**Calculated density and band gap of crystals that contain indium**

We calculated the density and band gap of 9 crystals that contain indium at the r2SCAN+rVV10 level with VASP. The values are listed in the table below. The mean atomic mass is fixed by the chemical formula and is therefore not a result of the calculations.

```json
[
  {"crystal": "GaIn4As3P2 (Imm2)", "density (g/cm³)": 5.223, "mean atomic mass (u)": 81.57, "band gap (eV)": 0.5},
  {"crystal": "KIn9Co2 (P6/mmm)", "density (g/cm³)": 7.131, "mean atomic mass (u)": 99.20, "band gap (eV)": 0.0},
  {"crystal": "Al3InB2N6 (Cm)", "density (g/cm³)": 3.605, "mean atomic mass (u)": 25.12, "band gap (eV)": 1.4},
  {"crystal": "Ga3In3Sb2N4 (Cm)", "density (g/cm³)": 6.591, "mean atomic mass (u)": 71.10, "band gap (eV)": 0.0},
  {"crystal": "InCuSn (half-Heusler)", "density (g/cm³)": 7.798, "mean atomic mass (u)": 99.03, "band gap (eV)": 0.0},
  {"crystal": "InCu2Pd2SnBi2 (P3m1)", "density (g/cm³)": 10.093, "mean atomic mass (u)": 123.93, "band gap (eV)": 0.0},
  {"crystal": "InGe2SbS5 (R3m)", "density (g/cm³)": 4.442, "mean atomic mass (u)": 60.24, "band gap (eV)": 0.0},
  {"crystal": "InCuPdBi (P3m1)", "density (g/cm³)": 10.098, "mean atomic mass (u)": 123.44, "band gap (eV)": 0.0},
  {"crystal": "InSe (P-6m2)", "density (g/cm³)": 5.447, "mean atomic mass (u)": 96.90, "band gap (eV)": 0.8}
]
```

As a rule, though not in every case, the mean atomic mass is higher for crystals whose density is higher. A comparison of Ga3In3Sb2N4 and GaIn4As3P2 runs against this tendency. Ga3In3Sb2N4 has the higher density of the two (6.591 g/cm³ against 5.223 g/cm³), while its mean atomic mass (71.10 u) is lower than that of GaIn4As3P2 (81.57 u). The lower density of GaIn4As3P2 relative to Ga3In3Sb2N4, despite its heavier atoms, follows from its larger volume per atom, 25.9 Å³ compared with 17.9 Å³. Since density is mean atomic mass over volume per atom, the extra volume more than offsets the additional mass. The density ranges from 3.605 g/cm³ for Al3InB2N6 to 10.098 g/cm³ for InCuPdBi. Taking the 3 entries that contain copper separately, we obtain a mean density of 9.330 g/cm³, against 5.407 g/cm³ for the rest of the table.